**Table of calculated gap between filled and empty levels and maximum atomic spin moment for point defects in crystals that contain manganese**

Calculations with PBEsol+U, carried out in SIESTA 5.4.2, provided the gap between filled and empty levels and maximum atomic spin moment of the 7 point defects in crystals that contain manganese given in the table. The crystal structures were relaxed beforehand with PBEsol.

| crystal | crystal structure | defect | gap between filled and empty levels (eV) | max. spin moment of an atom (μB) |
|---|---|---|---|---|
| MnWO4 | P2/c | Mo-doped, cell of 24 atoms | 1.1 | 4.549 |
| NaMnO2 | P-1 | Mn vacancy, cell of 31 atoms | 0.1 | 3.759 |
| MnP2O6 | P-31m | Cl-doped, cell of 27 atoms | 0.3 | 4.719 |
| MnMoO4 | P2/c | Cr-doped, cell of 24 atoms | 0.0 | 3.440 |
| MnH4Cl2O2 | C2/m | Al-doped, cell of 36 atoms | 0.2 | 4.421 |
| LiMnRhO4 | Imma | Mn-on-Rh antisite, cell of 28 atoms | 0.0 | 3.292 |
| Li2MnF6 | P4_2/mnm | Li vacancy, cell of 35 atoms | 0.0 | 2.844 |

The gaps between filled and empty levels and maximum atomic spin moments in the table are broadly correlated: crystals with a larger gap between filled and empty levels mostly show a larger maximum atomic spin moment. This trend is not followed by Mo-doped MnWO4 and Cl-doped MnP2O6. For Mo-doped MnWO4, the gap between filled and empty levels is 1.1 eV and the maximum atomic spin moment is 4.549 μB, while for Cl-doped MnP2O6 they are 0.3 eV and 4.719 μB. Thus the gap between filled and empty levels of Mo-doped MnWO4 is larger, but its maximum atomic spin moment is smaller.